Results for crystals of space group Pm: density and volume per atom

Below are 10 crystals of space group Pm with their density and volume per atom. The values come from calculations with MACE-MPA-0, run in MACE 0.3.16. The mean atomic mass is not a calculated result. It follows from the formula.

| crystal | mean atomic mass (u) | density (g/cm³) | volume per atom (Å³) |
|---|---|---|---|
| Mg2ZnCdTe4 | 92.1 | 4.5 | 34.0 |
| Ni2Pd4Ge2Sn | 89.7 | 9.9 | 15.1 |
| Co2PdPtGe4 | 88.7 | 9.9 | 14.9 |
| Sn3P2N2 | 63.7 | 5.1 | 20.6 |
| ZrTaNbMo3C6 | 60.4 | 9.0 | 11.2 |
| Ge3Sn3N8 | 49.0 | 5.5 | 14.8 |
| TaNbV2O8 | 42.0 | 6.0 | 11.7 |
| Ga3AlN4 | 36.5 | 5.3 | 11.4 |
| Al3Ga2InN6 | 34.9 | 4.9 | 11.8 |
| Mg2ZnCuO4 | 30.2 | 3.9 | 12.7 |

The volume per atom ranges from 11.2 Å³ for ZrTaNbMo3C6 to 34.0 Å³ for Mg2ZnCdTe4. Crystals with a larger volume per atom mostly have a higher mean atomic mass too. Mg2ZnCuO4 and ZrTaNbMo3C6 go against this. The volume per atom of Mg2ZnCuO4 is larger, 12.7 Å³ against 11.2 Å³. Yet its mean atomic mass is lower, 30.2 u against 60.4 u.